# Minimum direct gap, mean nearest-neighbour distance and ionisation energy, computed for films with (110) faces

The following table gives minimum direct gap, mean nearest-neighbour distance and ionisation energy for 8 films with (110) faces, as calculated by the unnamed code at the r2SCAN+D3(BJ)-ATM level.

```
crystal        crystal structure    film  minimum direct gap (eV)  mean nearest-neighbour distance (Å)  ionisation energy (eV)
ScInN2(110)               P4/mmm  11.5 Å                    0.994                                2.238                    3.84
Sr2ZnAsP(110)             Cmc2_1  16.3 Å                    1.050                                2.647                    2.73
Sc3InN4(110)              P4/mmm  11.4 Å                    1.250                                2.211                    4.04
CuBSe2(110)                I-42d   9.3 Å                    1.400                                2.109                    5.26
AlCuSe2(110)               I-42d   4.0 Å                    2.945                                2.336                    6.03
Bi2SeO6(110)                Ccce   5.3 Å                    3.550                                1.862                    6.55
Ca2Ge3O8(110)               C2/m   5.1 Å                    3.859                                1.838                    7.25
K2NaAlF6(110)              Fm-3m  11.5 Å                    6.425                                2.021                    7.88
```

Minimum direct gap ranges from 0.994 eV for ScInN2(110) to 6.425 eV for K2NaAlF6(110). In most cases, the larger the minimum direct gap, the higher the ionisation energy. Sr2ZnAsP(110) and ScInN2(110) do not follow this tendency. The minimum direct gap of Sr2ZnAsP(110) is larger (1.050 eV vs. 0.994 eV), yet its ionisation energy is lower than that of ScInN2(110) (2.73 eV vs. 3.84 eV).